The table below lists mean nearest-neighbour distance and shear modulus for 11 crystals of space group C2/m that contain fluorine, all calculated with PET-MAD-S 1.6 in UPET 0.3.1.

| crystal | mean nearest-neighbour distance (Å) | shear modulus (GPa) |
|---|---|---|
| Cs2LiGaH4F2 | 2.056 | 11.98 |
| Ti2Ag5F13 | 2.057 | 15.72 |
| Na3ClF2 | 2.362 | 16.78 |
| Sr3CdF8 | 2.412 | 28.40 |
| Zn3CdF8 | 2.032 | 32.38 |
| Sb2AsNF | 2.139 | 13.42 |
| ZrIn2F6 | 2.131 | 6.88 |
| La2SeNF | 2.537 | 28.51 |
| Ba4P2ClF | 3.170 | 15.25 |
| Cs4RbF5 | 2.919 | 11.58 |
| Sr3PbF8 | 2.512 | 33.09 |

Ba4P2ClF has the largest mean nearest-neighbour distance here (3.170 Å), and Zn3CdF8 the smallest (2.032 Å). For these crystals, knowing the mean nearest-neighbour distance tells you little about the shear modulus. Similar mean nearest-neighbour distance doesn't guarantee similar shear modulus. For Ti2Ag5F13 and Zn3CdF8, the mean nearest-neighbour distance is 2.057 Å and 2.032 Å, while the shear modulus is 15.72 GPa and 32.38 GPa.